Comparing density, mean nearest-neighbour distance and density of states near the Fermi level across crystals of three elements

The table below lists the density, mean nearest-neighbour distance and density of states near the Fermi level of 8 crystals of three elements, all calculated with rev-vdW-DF2 in Quantum ESPRESSO.

```
crystal           density (g/cm³)  mean nearest-neighbour distance (Å)  DOS within 0.2 eV of the Fermi level (states/eV per atom)
W4PBr (P4mm)               13.294                                2.688                                                       0.66
WSnSe4 (P-6m2)              7.416                                2.652                                                       0.32
NbPI (P-6m2)                5.484                                2.651                                                       0.92
ZrWSe4 (P2/m)               7.365                                2.597                                                       0.55
Ge2Sb2O5 (P-3m1)            5.839                                2.301                                                       0.09
Si3PbC (C2/m)               5.438                                2.111                                                       0.22
CuSnO2 (P4mm)               5.685                                2.029                                                       0.30
Si4GeC5 (R3m)               3.453                                1.786                                                       0.17
```

NbPI comes out with the highest density of states near the Fermi level in the table, 0.92 states/eV per atom, while Ge2Sb2O5 has the lowest, 0.09 states/eV per atom. In general, the mean nearest-neighbour distance and the density of states near the Fermi level go up together, although not in every case. One case that goes against this is Ge2Sb2O5 compared with CuSnO2. With a mean nearest-neighbour distance of 2.301 Å against 2.029 Å, Ge2Sb2O5 has the larger mean nearest-neighbour distance, but its density of states near the Fermi level of 0.09 states/eV per atom is lower than the 0.30 states/eV per atom of CuSnO2. If we only looked at the mean nearest-neighbour distance, W4PBr and WSnSe4 would seem alike (2.688 Å and 2.652 Å), but the density of states near the Fermi level separates them clearly (0.66 states/eV per atom against 0.32 states/eV per atom).